# Crystals that contain oxygen: computed extinction coefficient at 193 nm, refractive index at 589 nm and extinction coefficient at 589 nm

Collected here are the extinction coefficient at 193 nm, refractive index at 589 nm and extinction coefficient at 589 nm of 6 crystals that contain oxygen, as obtained from BEEF-vdW calculations in VASP.

\begin{tabular}{lrrrr}
\hline
crystal & structure & extinction coefficient at 193 nm & refractive index at 589 nm & extinction coefficient at 589 nm \\
\hline
ScAl2Ag3O6 & C2/m & 0.766 & 2.6 & 0.0 \\
ScAgO2 & R-3m & 1.082 & 2.6 & 0.0 \\
AlAgO2 & R-3m & 0.804 & 2.6 & 0.0 \\
Sr2SiGeO6 & P4/mmm & 0.249 & 2.2 & 0.2 \\
Sr2SiGeO6 & Pmma & 0.290 & 2.1 & 0.2 \\
Sc2Ge2O7 & C2/m & 1.049 & 2.0 & 0.0 \\
\hline
\end{tabular}

In most cases, a crystal with a higher extinction coefficient at 589 nm has a lower extinction coefficient at 193 nm. Of all the entries, ScAgO2 reaches the highest extinction coefficient at 193 nm and Sr2SiGeO6 (P4/mmm) the lowest extinction coefficient at 193 nm, at 1.082 and 0.249 respectively. A mean extinction coefficient at 193 nm of 0.966 is found for the 3 crystals that contain scandium, compared with 0.448 for the others. Some of these crystals exist only on paper, and calculations like these do not show which of them can be made.